Computed net spin moment per atom and density of crystals that contain platinum

For 10 crystals that contain platinum we compute the net spin moment per atom and density with PBEsol in VASP 6.6.1. The table gives the values. We compute the mean atomic mass from the formula rather than from the simulations.

```
crystal                net moment per atom (μB)  density (g/cm³)  mean atomic mass (u)
ErPt5 (P6/mmm)                            0.431            17.85                   190
NiAgPt2 (R-3m)                            0.264            16.14                   139
Ni2Pt2RhRu (C2)                           0.173            15.06                   119
CoCu3Pt2 (P3m1)                           0.325            13.91                   107
Co4NiPt3B4 (Amm2)                         0.354            12.84                    77
Mn5Ni2Pt3 (P4/mmm)                        2.137            12.14                    98
FeNi4Pd2Pt (P4mm)                         0.802            11.83                    87
Fe2Co3Pt (P-3m1)                          1.754            11.53                    81
GdPtSb (half-Heusler)                     2.333            11.11                   158
Fe6CoPt (Amm2)                            2.260            10.36                    74
```

The density and the net spin moment per atom tend to run in opposite directions: where the density is higher, the net spin moment per atom is usually smaller. A comparison of ErPt5 and Ni2Pt2RhRu runs against this tendency. ErPt5 has the higher density of the two (17.85 g/cm³ against 15.06 g/cm³), while its net spin moment per atom (0.431 μB) is larger than that of Ni2Pt2RhRu (0.173 μB). GdPtSb has the largest net spin moment per atom in the table (2.333 μB), and Ni2Pt2RhRu has the smallest net spin moment per atom (0.173 μB).